**Arsenic-doped crystals that contain selenium: calculated distance to the site's neighbours, change in volume per atom and substitution energy**

The following table contains calculated values of the distance to the site's neighbours, change in volume per atom and substitution energy for 19 arsenic-doped crystals that contain selenium. The calculations were performed in VASP with PBEsol.

| crystal | crystal structure | defect | mean distance to neighbours (Å) | change in volume (%) | substitution energy (eV) |
|---|---|---|---|---|---|
| GeSn2Te2Se | P3m1 | As-doped, cell of 24 atoms | 2.86 | −2.38 | 0.5 |
| Rh3Pb2Se2 | R-3m | As-doped, cell of 28 atoms | 2.64 | −1.26 | 0.5 |
| Sn3Te2Se | P-3m1 | As-doped, cell of 24 atoms | 2.91 | −1.00 | 0.8 |
| Cd2SnTeSe2 | P3m1 | As-doped, cell of 24 atoms | 2.83 | −0.93 | 0.9 |
| NaPt2Se3 | P6_3mc | As-doped, cell of 24 atoms | 2.42 | −0.14 | 0.9 |
| CdSn2Te2Se | P3m1 | As-doped, cell of 24 atoms | 2.86 | −0.97 | 1.0 |
| BaNiSe2 | R-3m | As-doped, cell of 32 atoms | 2.43 | −0.64 | 1.0 |
| Hg4Se3S | P3m1 | As-doped, cell of 32 atoms | 2.55 | 0.33 | 1.1 |
| InAgSeS | R3m | As-doped, cell of 28 atoms | 2.72 | 0.57 | 1.2 |
| ZnCd5Te5Se | P3m1 | As-doped, cell of 36 atoms | 2.57 | −1.48 | 1.3 |
| MgCd5Te3Se3 | P3m1 | As-doped, cell of 36 atoms | 2.57 | −1.43 | 1.4 |
| Cd2SeS | P3m1 | As-doped, cell of 36 atoms | 2.57 | −0.18 | 2.0 |
| Sn2SeO3 | R-3m | As-doped, cell of 24 atoms | 2.66 | 0.79 | 2.2 |
| Zn3SeS2 | C222_1 | As-doped, cell of 24 atoms | 2.39 | 1.07 | 2.3 |
| Be3CdSeS3 | P3m1 | As-doped, cell of 32 atoms | 2.19 | 0.32 | 2.3 |
| ZnCd4Se2S3 | R3m | As-doped, cell of 30 atoms | 2.56 | 0.63 | 2.3 |
| MgZnSe2 | P3m1 | As-doped, −0.8% biaxial strain in the (0001) plane, cell of 36 atoms | 2.46 | 0.46 | 2.3 |
| MgCdSeS | R3m | As-doped, cell of 28 atoms | 2.61 | 1.17 | 2.6 |
| Mg4Te3Se | P-4m2 | As-doped, cell of 32 atoms | 2.62 | 0.19 | 2.6 |

For the 4 crystals in the table that contain magnesium, the mean substitution energy amounts to 2.2 eV. The remaining crystals average 1.4 eV. A tendency is apparent: where the change in volume per atom is larger, the substitution energy is usually higher as well. The tendency is not followed by As-doped NaPt2Se3 and As-doped MgCd5Te3Se3. Here As-doped NaPt2Se3 has the larger change in volume per atom, −0.14 % compared with −1.43 %, while its substitution energy of 0.9 eV is lower than the value of 1.4 eV for As-doped MgCd5Te3Se3. A further exception concerns As-doped Sn2SeO3 and As-doped Mg4Te3Se: As-doped Sn2SeO3 has the larger change in volume per atom (0.79 % against 0.19 %), yet its substitution energy (2.2 eV) is lower than that of As-doped Mg4Te3Se (2.6 eV). All defects considered are neutral. Their energies are given for atoms exchanged with the pure elements.